# Crystals of space group Cm: computed density, minimum direct gap and mean nearest-neighbour distance

Listed here are the density, minimum direct gap and mean nearest-neighbour distance of 9 crystals of space group Cm. All values were obtained from PBEsol calculations run in VASP.

| crystal | density (g/cm³) | minimum direct gap (eV) | mean nearest-neighbour distance (Å) |
|---|---|---|---|
| Al4SbAsP2 | 3.3 | 0.751 | 2.4185 |
| BaSrBi2O6 | 7.7 | 0.968 | 2.2361 |
| Y3Sc2AlN6 | 5.2 | 0.422 | 2.2111 |
| Zn4CdO5 | 6.0 | 0.256 | 1.9915 |
| Hf3GeO8 | 7.8 | 3.950 | 1.9710 |
| B3AsP2 | 3.8 | 1.229 | 1.9688 |
| YAs3O8 | 5.6 | 1.878 | 1.8741 |
| CaVAsO6 | 3.3 | 2.291 | 1.7692 |
| ScGa2B3N6 | 4.7 | 2.721 | 1.6654 |

The smallest mean nearest-neighbour distance is obtained for ScGa2B3N6 (1.6654 Å) and the largest mean nearest-neighbour distance for Al4SbAsP2 (2.4185 Å). A larger minimum direct gap mostly goes together with a smaller mean nearest-neighbour distance in this table. An exception is found for Al4SbAsP2 and Zn4CdO5: Al4SbAsP2 has the larger minimum direct gap of the two (0.751 eV against 0.256 eV), yet its mean nearest-neighbour distance is larger (2.4185 Å against 1.9915 Å).